### Computed electron affinity, ionisation energy and minimum direct gap of selected films with (100) faces

For 15 films with (100) faces, the electron affinity, ionisation energy and minimum direct gap given here were calculated with PBEsol, using Quantum ESPRESSO 7.5.

```
crystal             crystal structure                     film  electron affinity (eV)  ionisation energy (eV)  minimum direct gap (eV)
Cs2SnBrCl5(100)                  I4mm                    3.7 Å                   4.032                    6.82                      2.8
Sc2O3(100)                       C2/m                   11.3 Å                   2.808                    6.53                      3.7
ZrO2(100)                           –    7 Å, O at the surface                   2.473                    5.89                      3.5
La3Ga3Se2O7(100)                    –   8 Å, Se at the surface                   4.751                    5.88                      1.1
Zn3Hg3Se4S2(100)                    –   11 Å, S at the surface                   4.787                    5.67                      0.9
ZnCd2SeS2(100)                  I-4m2                    6.1 Å                   4.076                    5.60                      1.5
TaBiTe4(100)                   Pmn2_1                    3.9 Å                   3.714                    5.52                      1.9
AlGa2P3(100)                       C2                    5.8 Å                   5.087                    5.46                      0.4
Al2In3P5(100)                   I-4m2                    4.0 Å                   3.853                    5.44                      1.6
Al2Ga2AsP2Cl3(100)                  –  10 Å, As at the surface                   4.061                    5.36                      1.5
Zn5Te4Se(100)                    Imm2                    6.4 Å                   3.775                    5.28                      1.7
In5As2P3(100)                   I-4m2                    4.2 Å                   3.636                    5.22                      1.6
Ga3Sb2P(100)                     Imm2                    8.3 Å                   4.040                    4.79                      0.9
SiSn(100)                        Ama2          8.4 Å, H-capped                   3.615                    4.61                      1.0
GaIn4Sb5(100)                    Imm2                    9.1 Å                   3.898                    4.58                      0.7
```

Crystals with a larger minimum direct gap tend, on the whole, to have a smaller electron affinity. Cs2SnBrCl5(100) and SiSn(100) illustrate that the relation is not strict: Cs2SnBrCl5(100) has the larger minimum direct gap of the two (2.8 eV against 1.0 eV), yet the larger electron affinity (4.032 eV against 3.615 eV). Of all entries, the minimum direct gap is largest for Sc2O3(100) and smallest for AlGa2P3(100), the values being 3.7 eV and 0.4 eV respectively. For the subset of 3 crystals that contain oxygen, the average minimum direct gap amounts to 2.8 eV, whereas the other crystals give an average of 1.4 eV.